The table lists the volume per atom and band gap of 13 crystals that contain germanium, which we calculate with r2SCAN+rVV10 in the unnamed code. The formula alone fixes the mean atomic mass, so the calculations do not affect it.

| crystal | structure | mean atomic mass (u) | volume per atom (Å³) | band gap (eV) |
|---|---|---|---|---|
| Si5GeC4 | P3m1 | 26.11 | 12.64 | 0.00 |
| GeSn2C5 | P3m1 | 46.26 | 12.65 | 0.00 |
| Ge2SeS | Pmn2_1 | 64.07 | 22.49 | 1.19 |
| Si2GeSn | P31m | 61.88 | 23.87 | 0.43 |
| CdRe3Ge2 | P6/mmm | 136.05 | 17.72 | 0.00 |
| GeSnO4 | Immm | 42.56 | 10.62 | 1.90 |
| Si2GeC3 | P3m1 | 27.47 | 11.62 | 0.00 |
| Sc2GeSe4 | R3m | 68.35 | 24.51 | 0.18 |
| InGeBi3Te7 | P3m1 | 142.30 | 32.75 | 0.38 |
| Zr2GeSnO8 | I-4 | 41.81 | 10.92 | 4.30 |
| GeO2 | C222_1 | 34.88 | 15.60 | 4.22 |
| GaNi9Ge2 | P-3m1 | 61.93 | 10.93 | 0.00 |
| AlNi4Ge3 | Im-3m | 59.96 | 12.13 | 0.00 |

GeSnO4 and Zr2GeSnO8 have nearly the same mean atomic mass (42.56 u and 41.81 u) but clearly different values of the band gap (1.90 eV and 4.30 eV). Sorting by the mean atomic mass leaves the band gap without any clear pattern. Averaged over the 3 crystals that contain oxygen, the band gap comes to 3.47 eV, against 0.22 eV for the rest.